**Ionisation energy and electron affinity of films with (010) faces**

The ionisation energy and electron affinity given here for 9 films with (010) faces are results of PBEsol calculations carried out with Quantum ESPRESSO.

| crystal | crystal structure | film | ionisation energy (eV) | electron affinity (eV) |
|---|---|---|---|---|
| SrCl2(010) | – | 13 Å, Cl at the surface | 7.5 | 2.5 |
| ScAlN2(010) | C2/m | 6.0 Å | 3.9 | 2.7 |
| CsRbCu2O4(010) | Amm2 | 10.2 Å | 3.5 | 2.9 |
| CsCrCl3(010) | C2/m | 7.1 Å | 3.7 | 3.4 |
| ZnCl2(010) | Pna2_1 | 7.8 Å | 7.5 | 3.8 |
| SiGe(010) | Imm2 | 12.9 Å, H-capped | 4.4 | 4.0 |
| Al2In2AsN3(010) | Cm | 7.0 Å | 5.2 | 4.3 |
| ZrHfSeO3(010) | – | 10 Å, Se at the surface | 6.5 | 4.6 |
| Ga4InSb4P(010) | Cm | 6.4 Å | 4.7 | 4.6 |

The mean ionisation energy is 6.2 eV for the 3 crystals that contain chlorine and 4.7 eV for all others in the table. No systematic connection between the ionisation energy and the electron affinity can be made out from the values listed.